The elastic constant C33, elastic constant C11 and mean nearest-neighbour distance shown here for 11 crystals that contain arsenic were obtained by calculation, with MACE-MPA-0 as the method and MACE as the program.

```
crystal               C33 (GPa)  C11 (GPa)  mean nearest-neighbour distance (Å)
HgSiAsN (P3m1)            166.1      137.2                               2.0375
Al6GaBAs8 (P3m1)          156.5      123.7                               2.4076
InB4Sb4As (R3m)            55.2      121.8                               2.3046
ZnBeSi2As4 (I-42m)        111.0      108.5                               2.3167
YSc3Ga3In2As9 (P31m)      113.4      105.0                               2.7188
In8As4P3N (R3m)           105.4       98.3                               2.4952
Li3Ag3AsP (P3m1)           92.6       92.9                               2.6166
Ga2InSbAs2 (I-4m2)         74.2       89.4                               2.5839
In6SbAs4P (R3)            100.7       79.7                               2.6541
ZnBePb2As4 (I-42m)         70.9       79.0                               2.4270
Ga2In3Sb4As (R3m)          83.2       76.3                               2.7177
```

No crystal in the table exceeds YSc3Ga3In2As9 in mean nearest-neighbour distance, which reaches 2.7188 Å there, and none falls below HgSiAsN, at 2.0375 Å. As a rule, though not a strict one, the crystals with a higher elastic constant C11 are those with a smaller mean nearest-neighbour distance. YSc3Ga3In2As9 does not fit this tendency: its elastic constant C11 is higher than that of ZnBePb2As4 (105.0 GPa against 79.0 GPa), yet its mean nearest-neighbour distance is larger (2.7188 Å against 2.4270 Å).